Here we report the shear modulus, density, bulk modulus and formation energy for 9 crystals that contain nickel, all calculated with MACE-MPA-0 using MACE.

| crystal | structure | shear modulus (GPa) | density (g/cm³) | bulk modulus (GPa) | formation energy (eV/atom) |
|---|---|---|---|---|---|
| La2CoNiS6 | R-3 | 21.19 | 5.20 | 97.15 | −1.1520 |
| NiPd3Pt4Si8 | Pm | 67.14 | 9.77 | 168.68 | −0.6130 |
| Ti5Ni3Si8 | Pm | 59.99 | 4.85 | 137.68 | −0.5665 |
| Ni8Si7Ge | Pm | 72.30 | 6.25 | 161.00 | −0.4834 |
| V2FeCoNi6Pd6 | I-42m | 83.72 | 9.60 | 193.64 | −0.0815 |
| MnNi5 | Cmmm | 91.12 | 8.56 | 183.65 | −0.0726 |
| Co4Ni8PdPt | P2/m | 98.28 | 10.13 | 204.86 | 0.0553 |
| FeCo3Ni6Ru2 | Cm | 98.51 | 9.37 | 202.32 | 0.0789 |
| ZnNiRu2 | P4/mmm | 53.99 | 10.37 | 184.95 | 0.1993 |

The density ranges from 4.85 g/cm³ for Ti5Ni3Si8 to 10.37 g/cm³ for ZnNiRu2. Crystals with a higher bulk modulus mostly have a higher density as well. The tendency does not hold for FeCo3Ni6Ru2 and NiPd3Pt4Si8. Although FeCo3Ni6Ru2 has a higher bulk modulus (202.32 GPa, against 168.68 GPa for NiPd3Pt4Si8), its density of 9.37 g/cm³ is lower than the 9.77 g/cm³ of NiPd3Pt4Si8. For the 3 crystals that contain palladium, the density averages 9.83 g/cm³, compared with 7.43 g/cm³ for the rest.